The table lists change in volume per atom and distance to the site's neighbours for 8 point defects in crystals that contain indium. All values were calculated with r2SCAN+D3(BJ) in the unnamed plane-wave code.

| crystal | crystal structure | defect | change in volume (%) | mean distance to neighbours (Å) |
|---|---|---|---|---|
| InCuO2 | R-3m | 12.5% S | 3.22 | 2.13 |
| AlIn3N4 | Pm | Ge-doped, cell of 32 atoms | 1.00 | 1.92 |
| Al4In3As4P3 | R3m | Si-doped, cell of 56 atoms | 0.25 | 2.50 |
| GaIn3Se3S | P3m1 | Si-doped, cell of 32 atoms | 0.01 | 2.44 |
| Ga2In2As3P | R3m | Hg-doped, cell of 32 atoms | -0.37 | 2.57 |
| In8TeSe6S | R3m | As-doped, cell of 32 atoms | -0.77 | 2.58 |
| InTe | P6_3/mmc | As-doped, cell of 32 atoms | -1.93 | 2.62 |
| InSe | R3m | 25% Ir | -9.58 | 2.47 |

The trend is negative. A larger change in volume per atom usually comes with a smaller distance to the site's neighbours. Hg-doped Ga2In2As3P goes against this trend. Its change in volume per atom is larger than that of InSe with 25% Ir, -0.37 % against -9.58 %. Yet its distance to the site's neighbours is larger, 2.57 Å against 2.47 Å. No crystal here exceeds As-doped InTe in distance to the site's neighbours, at 2.62 Å. None falls below Ge-doped AlIn3N4, at 1.92 Å.